### Computed gap between filled and empty levels and maximum atomic spin moment, point defects in crystals that contain sulfur

The table below gives calculated gap between filled and empty levels and maximum atomic spin moment for 8 point defects in crystals that contain sulfur, obtained with PBE as implemented in VASP 6.6.1. Structures were taken as relaxed with PBEsol prior to the calculations reported here.

| crystal | crystal structure | defect | gap between filled and empty levels (eV) | max. spin moment of an atom (μB) |
|---|---|---|---|---|
| Rb2GeS3 | C2/m | 5.56% Br | 0.347 | 0.23 |
| MgZn4Se4S | R3m | Bi-doped, cell of 30 atoms | 0.140 | 0.41 |
| In2CS | P3m1 | Ti-doped, +1% biaxial strain in the (0001) plane, cell of 36 atoms | 0.000 | 0.63 |
| MnSO4 | Cmcm | 4.17% N | 0.184 | 4.49 |
| BaNa4S2I2 | P4/mmm | 12.5% Te | 0.000 | 0.20 |
| BeSO4 | I-4 | F interstitial, cell of 31 atoms | 0.000 | 0.19 |
| Sb4Te2SeS3 | – | Sn-doped, sheet, cell of 40 atoms | 0.034 | 0.14 |
| AlInS3 | R3c | Ti-doped, cell of 30 atoms | 0.000 | 0.73 |

There is no discernible trend connecting maximum atomic spin moment with gap between filled and empty levels in this set.